**Table of longitudinal speed of sound, formation energy, shear modulus and mean nearest-neighbour distance for crystals that contain titanium**

This table gives calculated longitudinal speed of sound, formation energy, shear modulus and mean nearest-neighbour distance for 13 crystals that contain titanium. The method is PET-MAD-S 1.6+D3(BJ), and the program is UPET 0.3.1.

| crystal | structure | longitudinal speed of sound (km/s) | formation energy (eV/atom) | shear modulus (GPa) | mean nearest-neighbour distance (Å) |
|---|---|---|---|---|---|
| HfTiS4 | I-4 | 2.679 | -1.39 | 8.32 | 2.283 |
| Rb4TiPtH12 | P-3m1 | 3.207 | -0.25 | 14.54 | 1.997 |
| TiSnS4 | I-4 | 3.429 | -0.89 | 12.80 | 2.293 |
| CsRbTiF6 | P3m1 | 3.628 | -3.59 | 17.43 | 2.131 |
| Ti2Pt2SiGe | P-4m2 | 5.258 | -1.00 | 69.57 | 2.539 |
| ZrTiPt2Si2 | Pmn2_1 | 5.319 | -1.17 | 89.18 | 2.510 |
| Ti2PdPtSiGe | Pmm2 | 5.414 | -0.82 | 64.08 | 2.528 |
| Ti2PdPtSiGe | P-4m2 | 5.460 | -0.82 | 64.44 | 2.526 |
| LiTiAlPd | F-43m | 6.099 | -0.58 | 65.23 | 2.638 |
| Hf2TiSi3C6 | Cm | 6.818 | -0.17 | 73.36 | 1.940 |
| HfTi2Si3C6 | Cm | 7.799 | -0.20 | 85.53 | 1.928 |
| TiSi4GeN8 | F-43m | 10.481 | -1.08 | 179.36 | 1.875 |
| TiSi4C5 | R3m | 10.622 | -0.30 | 136.78 | 1.890 |

The longitudinal speed of sound and the shear modulus tend to rise together: a higher longitudinal speed of sound usually comes with a higher shear modulus. The tendency does not hold for LiTiAlPd and ZrTiPt2Si2. The longitudinal speed of sound of LiTiAlPd is higher (6.099 km/s against 5.319 km/s), but its shear modulus is lower (65.23 GPa against 89.18 GPa).